**Table of surface energy, ionisation energy, band gap and electron affinity for films that contain indium**

Each row is one of 10 films that contain indium. The columns give the surface energy, ionisation energy, band gap and electron affinity. These are calculated values, obtained with PBEsol in VASP.

```
crystal             crystal structure    film  surface energy (J/m²)  ionisation energy (eV)  band gap (eV)  electron affinity (eV)
Sc3AlIn2N6(100)                  C2/m   9.5 Å                   2.02                   4.089           0.46                   3.625
InAlN2(11-20)                     R3m   5.0 Å                   1.72                   4.965           0.53                   4.433
InN(110)                  zinc blende   8.8 Å                   1.46                   5.274           0.46                   4.818
Al2InP3(100)                    I-4m2   7.9 Å                   0.87                   5.502           1.18                   4.318
Al2Ga2InP5(11-20)                 R3m   7.8 Å                   0.82                   5.515           1.25                   4.268
Ga2InAs2P(100)                  I-4m2   4.0 Å                   0.54                   5.005           1.14                   3.868
AlGa2In3As3P3(010)                 Cm  18.3 Å                   0.52                   4.864           0.76                   4.102
GaInSb2(11-20)                    R3m  11.2 Å                   0.47                   4.537           0.48                   4.060
InSb(110)                 zinc blende  11.5 Å                   0.45                   4.542           0.56                   3.983
LiInS2(11-20)                     R3m   7.5 Å                   0.38                   6.395           2.49                   3.902
```

- 3 crystals in the table contain nitrogen. Their mean band gap is 0.48 eV, against 1.12 eV for the rest.
- The table shows a trend. Where the band gap is larger, the ionisation energy is mostly higher.
- The trend does not hold for InSb(110) and InN(110). Band gap: 0.56 eV for InSb(110), 0.46 eV for InN(110). Ionisation energy: 4.542 eV for InSb(110), 5.274 eV for InN(110). So InSb(110) has the larger band gap, but its ionisation energy is lower.